### Crystals of space group P6_3mc: band gap, elastic constant C12 and elastic constant C11

The table lists the calculated band gap, elastic constant C12 and elastic constant C11 of 10 crystals of space group P6_3mc, obtained with rVV10 in the unnamed code.

| crystal | band gap (eV) | C12 (GPa) | C11 (GPa) |
|---|---|---|---|
| MoTeSe | 0.6 | 34.97 | 136 |
| WTeSe | 0.8 | 30.07 | 147 |
| NiO2 | 0.7 | 87.59 | 336 |
| NiS2 | 0.0 | 63.67 | 166 |
| NiSe2 | 0.0 | 53.91 | 132 |
| ZrTeSe | 0.0 | 34.01 | 89 |
| In2SeS | 0.2 | 21.93 | 64 |
| GaInSe2 | 0.0 | 20.67 | 68 |
| ZnPbS2 | 0.8 | 36.88 | 74 |
| ZnPbTe2 | 0.4 | 25.61 | 51 |

The band gap of these crystals shows no clear dependence on their elastic constant C11.